# Table of defect formation energy, gap between filled and empty levels and outward shift of the neighbours: point defects in crystals that contain zinc

Using the unnamed code at the r2SCAN level, I obtained the defect formation energy, gap between filled and empty levels and outward shift of the neighbours of 7 point defects in crystals that contain zinc, as listed below.

| crystal | crystal structure | defect | defect formation energy (eV) | gap between filled and empty levels (eV) | mean outward shift of neighbours (Å) |
|---|---|---|---|---|---|
| KLaZnH6 | P3m1 | La vacancy, cell of 53 atoms | 6.9 | 0.00 | 0.28 |
| Zn2Cd3Te3S2 | R3m | S vacancy (next to 3 Cd and 1 Zn), cell of 29 atoms | 3.3 | 0.77 | -0.23 |
| ZnAlInO4 | R3m | Zn vacancy, cell of 48 atoms | 6.7 | 0.00 | 0.12 |
| MgZn6Te7 | R3m | Te-on-Zn antisite (site 6 of 6), cell of 42 atoms | 2.9 | 1.02 | 0.32 |
| Zn5CdTeSe5 | Cm | Zn vacancy (site 3 of 5), cell of 35 atoms | 3.5 | 0.00 | -0.08 |
| MgZnO2 | R3m | Mg-on-Zn antisite, cell of 28 atoms | -2.4 | 2.47 | -0.01 |
| ZnRh2O4 | spinel | Rh-on-Zn antisite, cell of 56 atoms | 3.3 | 0.93 | 0.09 |

In most cases, the crystal with the larger gap between filled and empty levels has the lower defect formation energy.

I treat the defects as neutral and take the pure elements as the source and sink of exchanged atoms.